Calculated values of the Fermi velocity and density of states near the Fermi level for 8 crystals of two elements are summarized below. The calculations used rVV10 as implemented in VASP 6.6.1. The geometries were taken from a preceding relaxation with PBEsol. The mean atomic mass is given for reference and follows from the formula, not from the calculations.

```
crystal  structure  mean Fermi velocity (×10⁵ m/s)  mean atomic mass (u)  DOS within 0.2 eV of the Fermi level (states/eV per atom)
NbW2         P-3m1                           8.129                 153.5                                                       0.43
WP         WC type                           6.836                 107.4                                                       0.38
NiSi          Pmmn                           5.790                  43.4                                                       0.27
ZrC      rock salt                           5.569                  51.6                                                       0.15
RuMo       WC type                           5.116                  98.5                                                       0.89
Ba2N          R-3m                           2.772                  96.2                                                       0.66
VP       NiAs type                           2.440                  41.0                                                       0.62
Sc3Pb       I4/mmm                           1.759                  85.5                                                       1.41
```

A higher Fermi velocity is mostly accompanied by a lower density of states near the Fermi level in this set, though not in every case. NbW2 runs against this trend. Its Fermi velocity is higher than that of ZrC (8.129 ×10⁵ m/s against 5.569 ×10⁵ m/s), yet its density of states near the Fermi level is higher (0.43 states/eV per atom against 0.15 states/eV per atom). The highest Fermi velocity in the table belongs to NbW2 (8.129 ×10⁵ m/s), and the lowest to Sc3Pb (1.759 ×10⁵ m/s).